### Table of distance to the site's neighbours and maximum gap near the Fermi level for point defects in crystals that contain magnesium

Calculations with r2SCAN in the unnamed code supplied the distance to the site's neighbours and maximum gap near the Fermi level shown below for 10 point defects in crystals that contain magnesium.

| crystal | crystal structure | defect | mean distance to neighbours (Å) | max. gap near the Fermi level (eV) |
|---|---|---|---|---|
| MgZnSe2 | P3m1 | 5.56% Ga | 2.539 | 2.126 |
| Mg2AsN3 | Cmc2_1 | Se-doped, cell of 48 atoms | 2.357 | 1.598 |
| Mg2GeO4 | spinel | Ga-doped, cell of 56 atoms | 1.867 | 4.089 |
| Mg2BiAsO6 | Cmcm | S-doped, cell of 40 atoms | 2.483 | 3.293 |
| MgPSe3 | – | S-doped, sheet, cell of 40 atoms | 2.040 | 2.508 |
| MgCd2Hg2Te5 | I-4m2 | Sb-doped, cell of 30 atoms | 2.739 | 0.548 |
| MgSiN2 | Pna2_1 | B-doped, cell of 32 atoms | 1.611 | 4.340 |
| MgHgTe2 | I-42d | 10% Ag | 2.769 | 1.088 |
| MgZnO2 | P-4m2 | 10% Ga | 1.881 | 2.378 |
| MgS | P6_3mc | Al-doped, cell of 48 atoms | 2.306 | 3.760 |

The distance to the site's neighbours is largest for MgHgTe2 with 10% Ag and smallest for B-doped MgSiN2, the two values being 2.769 Å and 1.611 Å. The maximum gap near the Fermi level and the distance to the site's neighbours broadly move in opposite directions: where the former is larger, the latter is usually smaller. One exception is S-doped Mg2BiAsO6: its maximum gap near the Fermi level of 3.293 eV is larger than the 2.378 eV of MgZnO2 with 10% Ga, but its distance to the site's neighbours, 2.483 Å, is larger than that of MgZnO2 with 10% Ga, 1.881 Å.